**Bulk modulus, Young's modulus, mean nearest-neighbour distance and Poisson's ratio for a set of crystals that contain gallium**

Calculations with rev-vdW-DF2 in VASP gave the bulk modulus, Young's modulus, mean nearest-neighbour distance and Poisson's ratio of the 6 crystals that contain gallium in this table.

| crystal | structure | bulk modulus (GPa) | Young's modulus (GPa) | mean nearest-neighbour distance (Å) | Poisson's ratio |
|---|---|---|---|---|---|
| MgGa3 | Cu3Au type | 49 | 32.3 | 2.9649 | 0.390 |
| LuGa3 | Cu3Au type | 71 | 99.1 | 2.9565 | 0.268 |
| GaInTe2 | P-6m2 | 23 | 33.7 | 2.7066 | 0.251 |
| GaInSe2 | R3m | 27 | 40.5 | 2.5824 | 0.251 |
| GaInS2 | C2/m | 30 | 45.2 | 2.3900 | 0.249 |
| GaS | R-3m | 34 | 55.3 | 2.3513 | 0.229 |

Of these, MgGa3 has the largest mean nearest-neighbour distance (2.9649 Å) and GaS the smallest mean nearest-neighbour distance (2.3513 Å). Crystals with a higher Poisson's ratio mostly have a larger mean nearest-neighbour distance.